I calculated the mean nearest-neighbour distance and density of 13 crystals of space group Pmmn with MACE-MPA-0, using MACE, and put the results in the table below. The mean atomic mass in the table is taken from the formula and is not a calculation result.

| crystal | mean atomic mass (u) | mean nearest-neighbour distance (Å) | density (g/cm³) |
|---|---|---|---|
| Cd2SeS | 84 | 2.76 | 6.259 |
| AgRu | 104 | 2.71 | 11.129 |
| IrRu | 147 | 2.69 | 17.257 |
| HfNb3Ge4 | 93 | 2.67 | 8.938 |
| CoNiIr2Ru4 | 113 | 2.65 | 14.063 |
| Mg2SeS | 40 | 2.64 | 3.440 |
| Ni3Mo | 68 | 2.55 | 9.428 |
| Hf2SiC | 99 | 2.34 | 10.572 |
| Zr2HfN3 | 67 | 2.27 | 9.257 |
| ZrTa2C3 | 82 | 2.24 | 11.542 |
| TiTaC2 | 63 | 2.18 | 9.843 |
| Sr2CaWO6 | 50 | 2.11 | 5.512 |
| Ta2O5 | 63 | 1.95 | 7.381 |

In general, the mean nearest-neighbour distance and the mean atomic mass go up together here. Where the mean nearest-neighbour distance is larger, the mean atomic mass tends to be higher too. One case that doesn't fit is Cd2SeS compared with CoNiIr2Ru4. The mean nearest-neighbour distance of Cd2SeS is 2.76 Å and that of CoNiIr2Ru4 is 2.65 Å, but the mean atomic mass of Cd2SeS (84 u) is lower than the 113 u of CoNiIr2Ru4. CoNiIr2Ru4 and Mg2SeS have nearly the same mean nearest-neighbour distance (2.65 Å and 2.64 Å), but their mean atomic mass differs clearly: 113 u against 40 u. The mean nearest-neighbour distance ranges from 1.95 Å for Ta2O5 up to 2.76 Å for Cd2SeS.